Each row is one of 6 sheets that contain tellurium. The columns hold ionisation energy, band gap and electron affinity. The values come from PBE+D3(BJ) calculations run in Quantum ESPRESSO 7.5. The structures used here come from an earlier relaxation with PBEsol.

```
crystal  ionisation energy (eV)  band gap (eV)  electron affinity (eV)
CuTe2Br                     5.0            0.9                    4.11
GaTe                        5.3            1.5                    3.77
InTe                        5.5            1.7                    3.79
As2Te3                      4.7            0.6                    4.02
CuTe2Cl                     5.0            0.9                    4.10
CuTe2I                      5.1            0.9                    4.11
```

The band gap ranges from 0.6 eV for As2Te3 to 1.7 eV for InTe. A larger band gap tends to go with a higher ionisation energy. The mean band gap is 0.9 eV for the 3 crystals that contain copper. For the remaining crystals it is 1.3 eV.